## Crystals of space group Cmcm: effective electron mass and volume per atom

Here are 6 crystals of space group Cmcm, each with its effective electron mass and volume per atom. The numbers come from calculations with PBE, run in CP2K 2026.2.

```
crystal   electron mass (mₑ)  volume per atom (Å³)
K2AgBi                  0.16                37.667
SrPbO3                  0.19                15.399
ZnGe2O5                 0.20                11.331
MgGe2O5                 0.26                11.268
Si                      0.30                21.946
ZrCuAgS3                0.41                18.841
```

The effective electron mass spans a range from 0.16 mₑ for K2AgBi to 0.41 mₑ for ZrCuAgS3. Knowing the volume per atom of a crystal here says little about its effective electron mass.